Fermi velocity, density of states near the Fermi level, mean nearest-neighbour distance and density of crystals of three elements

The table below lists the Fermi velocity, density of states near the Fermi level, mean nearest-neighbour distance and density of 11 crystals of three elements, all calculated with PBE in VASP 6.6.1.

| crystal | structure | mean Fermi velocity (×10⁵ m/s) | DOS within 0.2 eV of the Fermi level (states/eV per atom) | mean nearest-neighbour distance (Å) | density (g/cm³) |
|---|---|---|---|---|---|
| Hf2NO | R-3m | 6.6 | 0.42 | 2.248 | 13.6 |
| Ni2PtSn | Heusler | 5.5 | 0.62 | 2.648 | 12.5 |
| Fe2NiPt | C2/m | 3.1 | 0.86 | 2.553 | 11.9 |
| Mn2ZnPt | P4mm | 3.1 | 0.61 | 2.641 | 10.9 |
| Hg2PBr | P3m1 | 6.1 | 0.28 | 2.733 | 7.8 |
| InAgSn2 | C2/m | 10.4 | 0.44 | 3.055 | 7.5 |
| CrMoC2 | R-3m | 3.7 | 0.51 | 2.106 | 7.4 |
| Al2AgPd | Heusler | 12.5 | 0.21 | 2.714 | 7.2 |
| Ti2ZnPd | P4/mmm | 2.6 | 1.11 | 2.735 | 7.0 |
| Cu2PBr | R3m | 4.3 | 0.52 | 2.281 | 4.9 |
| LiAl2Pd | Heusler | 10.7 | 0.23 | 2.643 | 4.9 |

The density of states near the Fermi level and the Fermi velocity mostly move in opposite directions here. Not every pair fits. Ni2PtSn has a density of states near the Fermi level of 0.62 states/eV per atom and CrMoC2 one of 0.51 states/eV per atom, so the density of states near the Fermi level of Ni2PtSn is higher, but the Fermi velocity of Ni2PtSn is higher: 5.5 ×10⁵ m/s, compared with 3.7 ×10⁵ m/s for CrMoC2.